Density and volume per atom of crystals of space group P6_3/mmc

Below you'll find density and volume per atom of 12 crystals of space group P6_3/mmc, as calculated with r2SCAN in VASP 6.6.1. Mean atomic masses are taken from the formulas rather than calculated.

| crystal | mean atomic mass (u) | density (g/cm³) | volume per atom (Å³) |
|---|---|---|---|
| Cu | 63.55 | 9.18 | 11.5 |
| Ru2B3 | 46.91 | 8.30 | 9.4 |
| Nb | 92.91 | 7.20 | 21.4 |
| GaSb | 95.74 | 5.65 | 28.2 |
| Ti2O | 37.24 | 5.05 | 12.2 |
| Br | 79.90 | 4.74 | 28.0 |
| SiSe3 | 66.25 | 4.34 | 25.4 |
| Ti2AlC | 33.68 | 4.03 | 13.9 |
| CsBr | 106.41 | 2.91 | 60.7 |
| CsH | 66.96 | 2.84 | 39.2 |
| RbBr | 82.69 | 2.66 | 51.6 |
| KBr | 59.50 | 2.21 | 44.8 |

By and large, the volume per atom is smaller for crystals whose density is higher. An exception shows up with GaSb, whose density of 5.65 g/cm³ is higher than that of Ti2AlC (4.03 g/cm³). Its volume per atom, 28.2 Å³, is nonetheless larger than the 13.9 Å³ of Ti2AlC. Density is mean atomic mass over volume per atom. For GaSb the mass is 95.74 u, for Ti2AlC it is 33.68 u, and this gap is large enough that GaSb is the denser crystal despite its larger volume per atom. The volume per atom goes up steadily along KBr 44.8 Å³, RbBr 51.6 Å³, CsBr 60.7 Å³, as one element moves down its group.